The table lists the minimum direct gaps of 13 crystals of three elements, calculated with PBE in VASP 6.6.1. All structures had been relaxed with LDA first. The mean atomic mass is not a calculated result but follows from the formula.

| crystal | structure | mean atomic mass (u) | minimum direct gap (eV) |
|---|---|---|---|
| Cs2TeCl6 | Fm-3m | 67.35 | 2.69 |
| Cs2GeCl6 | Fm-3m | 61.24 | 2.10 |
| AgGaS2 | I-42d | 60.43 | 1.04 |
| Ta3SbO10 | Pmm2 | 58.90 | 2.21 |
| HfTiO4 | P-42_1m | 48.39 | 2.54 |
| Li2LuCl5 | I4/m | 45.76 | 4.97 |
| Ca3W2O9 | R-3c | 45.14 | 3.29 |
| MnCr2O4 | I4_1md | 31.85 | 1.26 |
| AlGaO3 | C2/m | 28.94 | 3.51 |
| MgZnF4 | Cmmm | 27.61 | 5.14 |
| MgV2O6 | C2/m | 24.69 | 2.58 |
| TiSiO4 | Cmmm | 23.32 | 1.12 |
| Al2CO | P-6m2 | 20.49 | 2.00 |

- Of all entries, MgZnF4 has the largest minimum direct gap, at 5.14 eV, while AgGaS2 has the smallest, at 1.04 eV.
- The minimum direct gap does not follow the mean atomic mass in any clear way here.
- With mean atomic mass 45.76 u for Li2LuCl5 and 45.14 u for Ca3W2O9, the two are close, yet their minimum direct gaps differ clearly: 4.97 eV against 3.29 eV.